Here are the calculated volume per atom and maximum zone-centre phonon frequency without LO shift for 12 crystals that contain germanium, obtained with rev-vdW-DF2 in CP2K.

```
crystal          structure  volume per atom (Å³)  max. phonon at Γ, no LO shift (cm⁻¹)
CsGeI3    cubic perovskite                42.477                                  67.7
CsGeBr3   cubic perovskite                34.385                                  80.3
GeSb4Te7             P-3m1                32.915                                 163.1
TiGe           zinc blende                24.911                                 247.1
Si2GeSn               Pmm2                24.848                                 430.6
GePbP2               I-42d                24.546                                 351.9
SiGe7                P-4m2                23.599                                 369.1
SiGe3                 C2/m                23.000                                 438.9
SiGe              wurtzite                22.062                                 395.5
TaGe2               I4/mmm                16.664                                 216.4
GePbC2                P3m1                15.531                                 568.8
WSiGe                 I4mm                14.624                                 358.1
```

GePbC2 has the highest maximum zone-centre phonon frequency without LO shift in the table (568.8 cm⁻¹). The lowest maximum zone-centre phonon frequency without LO shift belongs to CsGeI3 (67.7 cm⁻¹). There is a tendency for the maximum zone-centre phonon frequency without LO shift to be lower in crystals whose volume per atom is larger. Compare Si2GeSn with TaGe2: volume per atom 24.848 Å³ against 16.664 Å³, maximum zone-centre phonon frequency without LO shift 430.6 cm⁻¹ against 216.4 cm⁻¹. The volume per atom of Si2GeSn is larger, and still its maximum zone-centre phonon frequency without LO shift is higher. Split the table by whether the crystals contain silicon: the 5 that do average 398.4 cm⁻¹ in maximum zone-centre phonon frequency without LO shift, the others 242.2 cm⁻¹.